## Calculated maximum atomic spin moments for crystals of space group Fd-3m

Using CP2K with PBE, the maximum atomic spin moments were calculated for 6 crystals of space group Fd-3m. The table below shows what came out. These calculations did not relax the structures themselves. The structures had already been relaxed with PBEsol. We should keep in mind that the mean atomic mass is not a calculated result. It is simply read off from the formula.

```
crystal   max. spin moment of an atom (μB)  mean atomic mass (u)
Cd2Re2O7                              0.54                 64.48
Co3O4                                 2.48                 34.40
Hg2Re2O7                              0.53                 80.51
Fe3O4                                 4.05                 33.08
Ta2Mn2O7                              4.96                 53.07
CoRh                                  1.84                 80.92
```

As a rule, crystals with a higher mean atomic mass have a smaller maximum atomic spin moment, though the rule does not hold in every case. One exception is given by Ta2Mn2O7 and Co3O4, with values of mean atomic mass of 53.07 u and 34.40 u and values of maximum atomic spin moment of 4.96 μB and 2.48 μB. Here the crystal with the higher mean atomic mass, Ta2Mn2O7, has the larger maximum atomic spin moment. The crystal with the largest maximum atomic spin moment is Ta2Mn2O7 (4.96 μB), and the one with the smallest maximum atomic spin moment is Hg2Re2O7 (0.53 μB).